For 9 crystals of space group P-4m2 that contain copper, the elastic constant C44, lattice parameter a and minimum optical phonon frequency were calculated with PET-OMat-S, using UPET, and are summarised in the table.

| crystal | C44 (GPa) | a (Å) | min. optical phonon at Γ (cm⁻¹) |
|---|---|---|---|
| RbInCuN2 | 2 | 3.9783 | 39.4 |
| Cu3Ag3N2 | 8 | 4.0882 | 23.4 |
| CdCuS2 | 19 | 3.9648 | 70.3 |
| Fe2CuAuAs2 | 21 | 3.5188 | 16.1 |
| NiCuAg4Sn2 | 31 | 4.2836 | 52.4 |
| AlFeCu3Pd3 | 72 | 3.7558 | 91.9 |
| Zr2CuAgSi4 | 88 | 3.7481 | 104.1 |
| Fe2Co3Cu3 | 110 | 3.6030 | 138.8 |
| Co3Ni3Cu2 | 112 | 3.5428 | 138.0 |

The highest minimum optical phonon frequency in the table is found for Fe2Co3Cu3 (138.8 cm⁻¹), the lowest for Fe2CuAuAs2 (16.1 cm⁻¹). A higher minimum optical phonon frequency mostly goes with a higher elastic constant C44. An exception is seen for RbInCuN2 and Fe2CuAuAs2: RbInCuN2 has the higher minimum optical phonon frequency of the two (39.4 cm⁻¹ against 16.1 cm⁻¹), yet its elastic constant C44 is lower (2 GPa against 21 GPa).